Minimum direct gap and mean nearest-neighbour distance of crystals of space group R-3m, computed values

The table below lists the minimum direct gap and mean nearest-neighbour distance of 10 crystals of space group R-3m, all calculated with rev-vdW-DF2 in Quantum ESPRESSO.

```
crystal,minimum direct gap (eV),mean nearest-neighbour distance (Å)
MgTe,2.04,2.8035
ZrNCl,2.11,2.3403
Pb3P2O8,3.47,1.7646
Bi2Te2S,0.19,3.0302
CaCl2,5.39,2.7456
SrMgI4,2.14,2.9956
Bi2Te3,0.27,3.1223
PbSb2Te4,0.17,3.1113
ZrSe2,1.06,2.6955
Bi2Se3,0.19,2.9200
```

At one end of the range stands CaCl2, whose minimum direct gap of 5.39 eV is the largest in the table, and at the other end PbSb2Te4, with 0.17 eV. In general, a larger minimum direct gap goes along with a smaller mean nearest-neighbour distance in this set. SrMgI4 and ZrSe2 go against this: SrMgI4 has the larger minimum direct gap of the two (2.14 eV against 1.06 eV), yet its mean nearest-neighbour distance is larger (2.9956 Å against 2.6955 Å). A further exception concerns CaCl2 and ZrNCl: CaCl2 has the larger minimum direct gap of the two, 5.39 eV against 2.11 eV, yet its mean nearest-neighbour distance is larger than that of ZrNCl, with 2.7456 Å compared with 2.3403 Å. Averaged over the 3 entries that contain bismuth, the minimum direct gap is 0.22 eV, compared with 2.34 eV for the rest.